Volume per atom and density of crystals of four elements

Here are calculated volume per atom and density for 12 crystals of four elements. The calculations were done with optB88-vdW in CP2K 2026.2.

| crystal | structure | volume per atom (Å³) | density (g/cm³) |
|---|---|---|---|
| Bi4BrCl3O4 | Amm2 | 20.227 | 7.4 |
| Pb3As4P2Cl4 | P3m1 | 28.264 | 5.1 |
| HfMoPb2S4 | P-6m2 | 23.138 | 7.3 |
| TiSn3Te4S4 | C2/m | 28.930 | 5.0 |
| HfNb2CN2 | P3m1 | 11.284 | 9.9 |
| Y4AsPS3 | P-6m2 | 25.015 | 4.1 |
| AlCd2AgSe4 | I-42m | 27.733 | 5.1 |
| Ca2SnPbF8 | P4mm | 16.015 | 4.8 |
| SrCaHf2O6 | P4/mmm | 13.727 | 7.0 |
| Zr2HfTiSe8 | P2/m | 24.934 | 5.8 |
| Zn2Ru4GeSn | P4/mmm | 14.868 | 10.1 |
| Hf2Sn2Se3S5 | Cm | 24.613 | 5.6 |

As a rule, the higher the density, the smaller the volume per atom, although the trend is not strict. Zr2HfTiSe8 does not fit the trend. Compared with Ca2SnPbF8, its density is higher (5.8 g/cm³ against 4.8 g/cm³), while its volume per atom is larger (24.934 Å³ against 16.015 Å³). Mean atomic mass: 86.7 u for Zr2HfTiSe8, 46.5 u for Ca2SnPbF8. This is why Zr2HfTiSe8 ends up denser despite its larger volume per atom. Density is mass per atom divided by volume per atom, and the mass ratio wins. Of the entries, 4 contain sulfur. Their mean volume per atom is 25.424 Å³, while the other crystals come to 19.631 Å³. Of all entries, TiSn3Te4S4 has the largest volume per atom, at 28.930 Å³, and HfNb2CN2 has the smallest, at 11.284 Å³.